For 9 crystals that contain phosphorus, the effective hole mass and band gap were calculated with PBEsol using GPAW with local orbitals, and the results are gathered in the following table. Whereas the other quantities were calculated, the mean atomic mass is obtained directly from the formula of each crystal.

| crystal | structure | hole mass (mₑ) | band gap (eV) | mean atomic mass (u) |
|---|---|---|---|---|
| VPO5 | C2/m | 2.204 | 1.6 | 23.1 |
| AuAsP2O7 | C2 | 1.911 | 2.0 | 40.5 |
| Al2AsP | R3m | 0.277 | 1.3 | 40.0 |
| Al3Ga2InP6 | Cm | 0.274 | 1.5 | 43.4 |
| Al4Sb2AsP | I-4 | 0.259 | 1.1 | 57.2 |
| Al4SbAs2P | I-4 | 0.245 | 1.0 | 51.3 |
| AlIn2AsP2 | I-4m2 | 0.161 | 0.9 | 65.6 |
| AlIn2As2P | P3m1 | 0.107 | 0.5 | 72.9 |
| In4AsP3 | I-42m | 0.074 | 0.4 | 78.4 |

On the whole, crystals with a higher mean atomic mass tend to have a smaller effective hole mass, although the tendency is not without exceptions. An exception can be seen in AuAsP2O7 compared with Al2AsP, since AuAsP2O7 has a higher mean atomic mass (40.5 u as opposed to 40.0 u) but a larger effective hole mass (1.911 mₑ as opposed to 0.277 mₑ). Of all the crystals listed, VPO5 shows the largest effective hole mass (2.204 mₑ), while the smallest effective hole mass belongs to In4AsP3 (0.074 mₑ).

Measured band gaps are, as a rule, larger than those calculated with PBEsol.